# Crystals that contain magnesium: calculated volume per atom and bulk modulus

Below are 7 crystals that contain magnesium. Their volume per atom and bulk modulus come from PBEsol+SOC calculations carried out in the unnamed code.

```
crystal                volume per atom (Å³)  bulk modulus (GPa)
Mg3As2 (P-3m1)                        21.00                56.2
MgCuBi (half-Heusler)                 21.30                61.6
LiMgBi (half-Heusler)                 22.92                33.6
Mg3Sb2 (P-3m1)                        25.75                44.8
Mg3Bi2 (P-3m1)                        27.74                37.4
KMgBi (P4/nmm)                        33.16                20.4
CsMgBi (P4/nmm)                       37.54                15.9
```

Among these crystals, CsMgBi has the lowest bulk modulus, 15.9 GPa, while that of MgCuBi is highest, 61.6 GPa. A higher bulk modulus tends to go with a smaller volume per atom in this table.

MgCuBi and Mg3As2 go against this tendency: MgCuBi has the higher bulk modulus (61.6 GPa against 56.2 GPa), yet its volume per atom, 21.30 Å³, is larger than that of Mg3As2, 21.00 Å³. Along Mg3As2 56.2 GPa, Mg3Sb2 44.8 GPa, Mg3Bi2 37.4 GPa, where one element is replaced by the next in its group, the bulk modulus drops step by step.